We calculate the density of states near the Fermi level and density of 15 crystals of space group P4mm with LDA, using SIESTA, and collect the values in the table below. The mean atomic mass is given by the formula and is not a calculated result.

```
crystal     DOS within 0.2 eV of the Fermi level (states/eV per atom)  mean atomic mass (u)  density (g/cm³)
In2BiSb                                                          0.23                140.09            8.210
TiAlPt2                                                          0.52                116.25           12.754
HfTaV2Ge2                                                        0.40                101.10           11.086
CoPtSiGe                                                         0.64                 88.68           11.140
Cu2PbAsP                                                         0.33                 88.04            7.388
AlCoCuW                                                          0.57                 83.33           11.305
WMoSi2Ge2                                                        0.15                 80.20            9.557
Cr2TeSe                                                          0.88                 77.64            6.731
V3InCu3Pd                                                        0.76                 70.59            8.875
Sc2CuAg                                                          1.23                 65.33            6.274
GeSnBr2O2                                                        0.50                 63.86            6.087
BaZrNbPbO6                                                       0.25                 62.47            7.597
GaInO2                                                           0.44                 54.14            6.152
Nb2Cr2CN                                                         0.42                 52.64            7.991
TiAlCu2                                                          0.63                 50.49            6.456
```

In this table, the mean atomic mass does not follow the density of states near the Fermi level in any clear way.

LDA usually gives volumes slightly smaller than measured, and so densities slightly too high.